We calculated the density and lattice parameter a of 9 crystals with the cubic perovskite structure that contain fluorine. The method was PBE, and the program was VASP 6.6.1.

```json
[
  {"crystal": "MnTlF3", "density (g/cm³)": 6.60, "a (Å)": 4.30},
  {"crystal": "BaInF3", "density (g/cm³)": 4.68, "a (Å)": 4.79},
  {"crystal": "CsTlF3", "density (g/cm³)": 5.96, "a (Å)": 4.79},
  {"crystal": "RbNbF3", "density (g/cm³)": 4.69, "a (Å)": 4.37},
  {"crystal": "CsNaF3", "density (g/cm³)": 3.69, "a (Å)": 4.57},
  {"crystal": "BaCuF3", "density (g/cm³)": 5.46, "a (Å)": 4.28},
  {"crystal": "KMnF3", "density (g/cm³)": 3.27, "a (Å)": 4.25},
  {"crystal": "KPdF3", "density (g/cm³)": 4.23, "a (Å)": 4.30},
  {"crystal": "KCdF3", "density (g/cm³)": 3.88, "a (Å)": 4.47}
]
```

MnTlF3 has the highest density in the table, 6.60 g/cm³. KMnF3 has the lowest, 3.27 g/cm³. The density does not follow the lattice parameter a in any clear way here. Split the table in two. The 3 crystals that contain potassium have a mean density of 3.79 g/cm³. The remaining ones average 5.18 g/cm³.